Calculated values of maximum zone-centre phonon frequency without LO shift, elastic constant C11, density and lattice parameter a for 18 crystals with the zinc-blende structure follow. Method: PET-OMat-S. Program: UPET 0.3.1.

\begin{tabular}{lrrrr}
\hline
crystal & max. phonon at Γ, no LO shift (cm⁻¹) & C11 (GPa) & density (g/cm³) & a (Å) \\
\hline
HfC & 544 & 194.6 & 9.913 & 5.035 \\
TaGe & 232 & 89.6 & 8.441 & 5.843 \\
HgSe & 114 & 50.0 & 7.531 & 6.271 \\
HgS & 154 & 59.5 & 7.160 & 5.999 \\
GePb & 172 & 54.8 & 6.928 & 6.449 \\
GaBi & 171 & 52.4 & 6.828 & 6.472 \\
SnPb & 134 & 37.6 & 6.729 & 6.852 \\
SnC & 544 & 198.8 & 6.615 & 5.082 \\
CoN & 575 & 277.3 & 6.315 & 4.249 \\
NiN & 515 & 220.1 & 6.003 & 4.317 \\
GaN & 513 & 252.9 & 5.912 & 4.548 \\
CuI & 123 & 48.8 & 5.679 & 6.062 \\
ZrC & 511 & 170.2 & 5.190 & 5.093 \\
GaGe & 166 & 47.2 & 4.797 & 5.820 \\
CdS & 217 & 67.6 & 4.587 & 5.936 \\
CuCl & 135 & 59.4 & 4.168 & 5.403 \\
SiGe & 399 & 124.9 & 3.809 & 5.600 \\
MgS & 322 & 70.3 & 2.026 & 5.696 \\
\hline
\end{tabular}

CoN has the highest elastic constant C11 in the table (277.3 GPa), SnPb the lowest elastic constant C11 (37.6 GPa). Maximum zone-centre phonon frequency without LO shift and elastic constant C11 tend to rise together: a higher maximum zone-centre phonon frequency without LO shift mostly means a higher elastic constant C11. HfC and GaN run against the tendency. HfC has the higher maximum zone-centre phonon frequency without LO shift, 544 cm⁻¹ against 513 cm⁻¹, yet the lower elastic constant C11, 194.6 GPa against 252.9 GPa. Likewise, the maximum zone-centre phonon frequency without LO shift of GePb is higher than that of HgS (172 cm⁻¹ against 154 cm⁻¹), while its elastic constant C11 is lower (54.8 GPa against 59.5 GPa). Of the crystals, 3 contain nitrogen. Their mean elastic constant C11 is 250.1 GPa, against 88.4 GPa for the rest.